Calculated densities of states near the Fermi level for crystals of space group C2/m

We calculated the densities of states near the Fermi level of 9 crystals of space group C2/m with AM05, using VASP 6.6.1, and the results are collected in the table. The structures used here were not relaxed with the same method. They had been relaxed earlier with PBEsol. The column for mean atomic mass is determined by the formula alone, not by the calculations.

| crystal | DOS within 0.2 eV of the Fermi level (states/eV per atom) | mean atomic mass (u) |
|---|---|---|
| Pt4SiGe | 0.3 | 147 |
| Rh3Te4 | 0.6 | 117 |
| Ga2Sb2Te3Se3 | 0.3 | 100 |
| Al4Pt3 | 0.2 | 99 |
| Ni3Sn4 | 0.4 | 93 |
| Ta3Nb2C5 | 0.3 | 79 |
| Co7Cu | 1.1 | 60 |
| Al4Ni3 | 0.3 | 41 |
| CrMoB8 | 0.1 | 23 |

The highest density of states near the Fermi level in the table belongs to Co7Cu, at 1.1 states/eV per atom, and the lowest to CrMoB8, at 0.1 states/eV per atom. Between the density of states near the Fermi level and the mean atomic mass there is no clear relation in this table.